For 6 crystals that contain carbon, the effective electron mass, band gap and formation energy listed here come from calculations with PBE+D3(BJ), carried out in the unnamed code. The mean atomic mass shown alongside follows from the formula alone and is not a calculated result. Band gaps calculated with PBE+D3(BJ) are usually smaller than the measured ones.

```
crystal,structure,mean atomic mass (u),electron mass (mₑ),band gap (eV),formation energy (eV/atom)
TaBiC2,P6_3mc,103.5,0.6,0.74,0.70
TaSbC2,R3m,81.7,0.5,0.74,0.60
NbBiC2,P6_3mc,81.5,0.5,0.33,0.77
NbSbC2,R3m,59.7,0.4,0.33,0.67
LiH3Se3C,Pna2_1,32.4,4.3,1.88,-0.02
LiH3CO3,Pna2_1,8.7,3.2,5.25,-1.28
```

The largest effective electron mass in the table belongs to LiH3Se3C, at 4.3 mₑ, while NbSbC2 sits at the other end with 0.4 mₑ. Broadly speaking, a larger band gap goes hand in hand with a larger effective electron mass in this table. The trend does not always hold. LiH3CO3 has a larger band gap than LiH3Se3C (5.25 eV against 1.88 eV), yet its effective electron mass is smaller: 3.2 mₑ compared with 4.3 mₑ.